**Crystals of four elements: shear modulus, elastic constant C33, elastic constant C11 and elastic constant C13**

Shear modulus, elastic constant C33, elastic constant C11 and elastic constant C13 were calculated for 15 crystals of four elements with r2SCAN in VASP 6.6.1 and are collected below.

```
crystal,structure,shear modulus (GPa),C33 (GPa),C11 (GPa),C13 (GPa)
KSnPBr2,P-6m2,12.51,64.00,46.42,16
In2CuBiSe2,I-4m2,18.45,59.53,82.93,42
Cu2HgSiTe4,I-42m,24.12,71.10,74.09,44
Mg3Be2Se4S,I-4m2,25.98,100.71,107.18,50
BeAg2GeS4,I-42m,26.24,119.66,86.00,58
Pb3TeSeS,P3m1,28.42,71.53,85.90,38
Ga2CdPbAs4,I-42m,30.73,88.49,85.72,45
CuPbPF,P4/mmm,32.08,319.08,83.57,34
Ga2CdSnAs4,I-42m,34.31,95.07,93.22,47
AlIn2AsP2,P3m1,37.16,140.91,126.24,38
Ga2CdGeAs4,I-42m,38.64,97.81,103.90,49
Ga2CdSiAs4,I-42m,40.93,104.24,108.76,52
Al2BAsP2,I-4m2,61.29,195.95,186.62,68
Ba2TiPbO6,P4mm,77.95,164.18,267.47,76
Ba2TaAlO6,P4/mmm,117.47,240.90,342.01,111
```

Where the elastic constant C11 is higher, the shear modulus is mostly higher too. Mg3Be2Se4S and CuPbPF go against the trend. Elastic constant C11: 107.18 GPa and 83.57 GPa. Shear modulus: 25.98 GPa and 32.08 GPa, so the shear modulus of Mg3Be2Se4S is lower. The highest elastic constant C11 belongs to Ba2TaAlO6 (342.01 GPa) and the lowest to KSnPBr2 (46.42 GPa).